**Computed values of Young's modulus, minimum optical phonon frequency and maximum zone-centre phonon frequency without LO shift for crystals of space group C2/m**

Calculations with PET-OMAD-S in UPET yield the Young's modulus, minimum optical phonon frequency and maximum zone-centre phonon frequency without LO shift of 12 crystals of space group C2/m, which the table collects. The mean atomic mass requires no calculation of the crystal. It follows from the formula alone.

\begin{tabular}{lrrrr}
\hline
crystal & Young's modulus (GPa) & min. optical phonon at Γ (cm⁻¹) & mean atomic mass (u) & max. phonon at Γ, no LO shift (cm⁻¹) \\
\hline
MgGeC2N4 & 96.14 & -32.74 & 22.12 & 2021.03 \\
Mg2Al5 & 70.52 & 110.38 & 26.22 & 295.81 \\
SiGe4SnN8 & 398.22 & 124.93 & 39.24 & 820.47 \\
Al6In & 49.62 & 55.18 & 39.53 & 298.59 \\
TiAl4Mo & 195.58 & 134.39 & 41.96 & 418.68 \\
Ge4C & 138.64 & 70.98 & 60.51 & 641.18 \\
VW3Si6Ge2 & 369.07 & 103.51 & 76.35 & 397.85 \\
Al5Tl2 & 34.82 & 17.42 & 77.67 & 340.32 \\
TaNbGa6 & 166.66 & 88.74 & 86.52 & 229.33 \\
Ag2Mo3 & 136.86 & 61.22 & 100.72 & 215.16 \\
W6Mo & 305.01 & 91.70 & 171.28 & 227.85 \\
AgAu4 & 72.42 & 61.22 & 179.15 & 147.05 \\
\hline
\end{tabular}

- Of the crystals in the table, TiAl4Mo has the highest minimum optical phonon frequency, 134.39 cm⁻¹, and MgGeC2N4 the lowest minimum optical phonon frequency, -32.74 cm⁻¹.
- The minimum optical phonon frequency and the Young's modulus mostly rise together: crystals with a higher minimum optical phonon frequency usually show a higher Young's modulus.
- Mg2Al5 and Ge4C go against this tendency: Mg2Al5 has the higher minimum optical phonon frequency of the two (110.38 cm⁻¹ against 70.98 cm⁻¹), yet its Young's modulus, 70.52 GPa, is lower than that of Ge4C, 138.64 GPa.
- Likewise, Al6In has the higher minimum optical phonon frequency when compared with MgGeC2N4 (55.18 cm⁻¹ against -32.74 cm⁻¹), but the Young's modulus of Al6In, 49.62 GPa, is lower than that of MgGeC2N4, 96.14 GPa.

Negative entries in the table denote imaginary frequencies. Their presence shows that the structure is not stable in this form.